The table covers 12 point defects in crystals that contain silicon. Each row gives distance to the site's neighbours and change in volume per atom as calculated with r2SCAN, using VASP.

| crystal | crystal structure | defect | mean distance to neighbours (Å) | change in volume (%) |
|---|---|---|---|---|
| Si2Ge3Sn2C | Pmm2 | 25% Ga | 2.1509 | -3.5 |
| TiSiC2 | P3m1 | B-doped, cell of 36 atoms | 1.7817 | -1.7 |
| Si3Ge | Cm | 25% As | 2.4176 | -0.2 |
| BaSi2 | Pnma | Mg-doped, cell of 24 atoms | 2.6799 | 0.5 |
| Si5Ge4Sn3 | P3m1 | Sb-doped, cell of 36 atoms | 2.6566 | 1.5 |
| NbSi2 | P6_222 | 16.7% Sc | 2.7297 | 1.7 |
| YIr2Si2 | I4/mmm | Sn-doped, cell of 25 atoms | 2.5940 | 2.7 |
| Si3N4 | P31c | S-doped, cell of 28 atoms | 2.1685 | 2.9 |
| SiGe3O8 | Cmmm | Sb-doped, cell of 48 atoms | 1.9862 | 4.3 |
| Al2SiO5 | Pnnm | Sn-doped, cell of 32 atoms | 2.1860 | 4.9 |
| Si7SnC8 | P3m1 | 14.3% In | 2.1802 | 6.1 |
| Si5SnC6 | R3 | 20% Sb | 2.1322 | 9.1 |

Between the change in volume per atom and the distance to the site's neighbours, this table shows no clear relation. Of all the crystals here, Si5SnC6 with 20% Sb comes out with the largest change in volume per atom (9.1 %), while Si2Ge3Sn2C with 25% Ga has the smallest (-3.5 %).